The table lists the minimum direct gaps of 10 crystals that contain oxygen, calculated with PBE+D3 in Quantum ESPRESSO 7.5. Prior to these calculations, the structures had been relaxed with PBEsol. The mean atomic mass is not a result of the calculations but follows from the formula.

| crystal | minimum direct gap (eV) | mean atomic mass (u) |
|---|---|---|
| SiO2 (P6_3/mmc) | 5.42 | 20.03 |
| Li5SbO5 (C2/m) | 3.46 | 21.50 |
| Si3GeO8 (Cmmm) | 3.94 | 23.74 |
| KLi2CuO2 (I4mm) | 3.16 | 24.75 |
| SiGeO4 (C2) | 4.41 | 27.45 |
| SiGeO4 (C222_1) | 4.44 | 27.45 |
| Zn3P2O8 (P2_1/c) | 3.88 | 29.70 |
| RbLi2CuO2 (I4mm) | 3.14 | 32.48 |
| Sr6SiGeO2 (Imm2) | 0.15 | 65.84 |
| MgPbO2 (P4/nmm) | 1.82 | 65.88 |

For SiO2, a minimum direct gap of 5.42 eV is obtained, the largest in the table. The smallest, 0.15 eV, is obtained for Sr6SiGeO2. A larger minimum direct gap mostly goes with a lower mean atomic mass. An exception is seen for SiGeO4 (C222_1) and Li5SbO5: SiGeO4 (C222_1) has the larger minimum direct gap of the two (4.44 eV against 3.46 eV), yet its mean atomic mass is higher (27.45 u against 21.50 u).